Below are mean nearest-neighbour distance and density of 8 crystals of two elements. They come from PBEsol calculations run in the unnamed plane-wave code.

```json
[
  {"crystal": "Al3Ag", "structure": "Cmmm", "mean nearest-neighbour distance (Å)": 2.8265, "density (g/cm³)": 4.813},
  {"crystal": "CrPd3", "structure": "Cu3Au type", "mean nearest-neighbour distance (Å)": 2.7117, "density (g/cm³)": 10.931},
  {"crystal": "IrBi3", "structure": "Im-3", "mean nearest-neighbour distance (Å)": 2.7117, "density (g/cm³)": 12.036},
  {"crystal": "Ir3W", "structure": "P6_3/mmc", "mean nearest-neighbour distance (Å)": 2.7034, "density (g/cm³)": 22.087},
  {"crystal": "Al8Mo3", "structure": "C2/m", "mean nearest-neighbour distance (Å)": 2.6151, "density (g/cm³)": 5.123},
  {"crystal": "NaCu2", "structure": "P6/mmm", "mean nearest-neighbour distance (Å)": 2.5684, "density (g/cm³)": 4.771},
  {"crystal": "Ta6Fe7", "structure": "R-3m", "mean nearest-neighbour distance (Å)": 2.5408, "density (g/cm³)": 13.956},
  {"crystal": "PaC2", "structure": "I4/mmm", "mean nearest-neighbour distance (Å)": 1.6950, "density (g/cm³)": 10.915}
]
```

Ir3W has the highest density in the table, at 22.087 g/cm³. NaCu2 has the lowest, at 4.771 g/cm³. Between the mean nearest-neighbour distance and the density, this table shows no clear connection.